### Crystals that contain yttrium: mean nearest-neighbour distance and density

Table entries give the mean nearest-neighbour distance and density for 11 crystals that contain yttrium. These values come from PET-MAD-S 1.6 calculations carried out in UPET 0.3.1. The mean atomic mass requires no calculation of the crystal. It is fixed by the composition.

```
crystal              mean atomic mass (u)  mean nearest-neighbour distance (Å)  density (g/cm³)
YGaIn2O6 (R3)                       48.43                                2.055              6.6
Y5Sb3 (P6_3/mcm)                   101.23                                3.083              6.1
LaYAl2O6 (R32)                      37.78                                1.988              6.0
YSc2Ga2N5 (R-3m)                    38.83                                2.213              5.8
La3YC (Pm-3m)                      103.53                                2.887              5.7
Y2MgGe2 (P4/mbm)                    69.48                                2.764              5.1
YSc2AlGa4N8 (I-4m2)                 37.30                                1.975              4.8
YSc3AlN5 (Imm2)                     32.08                                2.176              4.6
Y2Al2BN5 (R3m)                      31.26                                1.862              4.1
YAl3N4 (P3m1)                       28.23                                1.925              3.8
LiYF4 (R-3m)                        28.64                                2.222              3.8
```

Crystals with a higher density tend to have a higher mean atomic mass as well. YGaIn2O6 and La3YC run against this tendency. YGaIn2O6 has the higher density (6.6 g/cm³ against 5.7 g/cm³), yet its mean atomic mass is lower (48.43 u against 103.53 u). The heavier atoms of La3YC would, taken alone, make it denser than YGaIn2O6. Its atoms, however, take up more room. The volume per atom is 30.3 Å³ for La3YC and 12.2 Å³ for YGaIn2O6. Since density is mean atomic mass over volume per atom, this difference decides the outcome. Among the 5 entries that contain nitrogen, the mean density is 4.6 g/cm³. Among the other entries, it is 5.5 g/cm³. The density hardly separates YSc2Ga2N5 (5.8 g/cm³) from La3YC (5.7 g/cm³). The mean atomic mass does, with 38.83 u against 103.53 u.